Table of surface energy and mean nearest-neighbour distance for films with (010) faces

Below are 14 films with (010) faces. We calculated their surface energy and mean nearest-neighbour distance with MACE-MPA-0, using MACE 0.3.16.

```
crystal,crystal structure,film,surface energy (J/m²),mean nearest-neighbour distance (Å)
MgZn3O4(010),Amm2,7.8 Å,2.286,1.92
CoNi3Si2(010),P2_1/m,7.3 Å,2.154,2.30
Pd3Ir(010),P2_1/m,7.7 Å,1.906,2.66
NiPtSi2(010),Pmc2_1,11.7 Å,1.782,2.32
PdPtSi2(010),Pmc2_1,12.1 Å,1.748,2.41
SiO2(010),Cc,13.2 Å,1.686,1.59
AlCu(010),P2_1/m,8.1 Å,1.316,2.45
GeSnO4(010),P2_1/c,4.7 Å,0.911,1.89
MnP4(010),P-1,10.7 Å,0.765,2.20
SiGeO4(010),Cc,4.4 Å,0.471,1.66
GaIn2Sb2As(010),Imm2,13.3 Å,0.377,2.67
NbAlO4(010),Cmmm,13.2 Å,0.357,1.93
CuAsS(010),Pnma,5.7 Å,0.344,2.24
VBiN2F2(010),Cmmm,7.5 Å,-0.033,1.99
```

The mean nearest-neighbour distance is largest for GaIn2Sb2As(010) (2.67 Å) and smallest for SiO2(010) (1.59 Å). Plot mean nearest-neighbour distance against surface energy for these crystals. The points show no clear pattern.